For each of 10 films that contain nitrogen, the table lists the work function, surface energy and mean nearest-neighbour distance. These are computed values, obtained with PBE as implemented in CP2K.

| crystal | crystal structure | film | work function (eV) | surface energy (J/m²) | mean nearest-neighbour distance (Å) |
|---|---|---|---|---|---|
| LuTiN2(110) | P4/mmm | 8.9 Å | 2.234 | 0.916 | 2.1564 |
| Zr3CN2(001) | I4/mmm | 13.8 Å | 2.501 | 1.172 | 2.2692 |
| TiN(001) | rock salt | 10.4 Å | 2.920 | 1.295 | 2.0785 |
| Ti2N(001) | I4_1/amd | 11.0 Å | 3.440 | 1.939 | 2.0583 |
| HfN(110) | rock salt | 9.6 Å | 3.497 | 2.708 | 2.1973 |
| ScInN2(110) | P4/mmm | 4.6 Å | 3.920 | 0.857 | 2.2019 |
| Mo2N(10-11) | R-3m | 9.8 Å | 3.980 | 2.276 | 2.1119 |
| TiMoN2(10-10) | P-3m1 | 4.9 Å | 4.294 | 1.815 | 2.0511 |
| InAlN2(11-20) | R-3m | 9.2 Å | 4.744 | 1.587 | 2.0006 |
| WN(10-10) | wurtzite | 5.0 Å | 5.047 | 1.084 | 1.9094 |

- On the whole, a larger work function goes together with a smaller mean nearest-neighbour distance in this table.
- Compare ScInN2(110) with TiN(001). The work function of ScInN2(110) is larger (3.920 eV against 2.920 eV), while its mean nearest-neighbour distance is larger (2.2019 Å against 2.0785 Å), contrary to the tendency.
- The work function ranges from 2.234 eV for LuTiN2(110) to 5.047 eV for WN(10-10).